Minimum optical phonon frequency and density across crystals of space group P6_3/mmc

This table lists the minimum optical phonon frequency and density of 13 crystals of space group P6_3/mmc. We calculate all values with SevenNet-l3i5 in SevenNet.

```
crystal  min. optical phonon at Γ (cm⁻¹)  density (g/cm³)
CaRuO3                              -234            5.124
K3Sb                                  31            2.253
Cr3Pt                                -38           11.354
RbNiCl3                               40            3.222
Na3Bi                                 29            3.632
Ti3Bi                                 65            7.784
AlAgO2                                47            6.072
Ti3In                                 73            5.906
Na3As                                 58            2.348
NaCuAs                                49            4.311
LiTlCo2                               36            9.226
KBiO2                               -166            5.465
HfRe2                                 57           17.495
```

The density and the minimum optical phonon frequency show no clear relation in this table. The density ranges from 2.253 g/cm³ for K3Sb to 17.495 g/cm³ for HfRe2. The 3 crystals that contain sodium have a mean density of 3.430 g/cm³. The others average 7.390 g/cm³. In the table of phonon frequencies, the minus sign denotes an imaginary frequency. A structure with an imaginary frequency is not stable as it stands.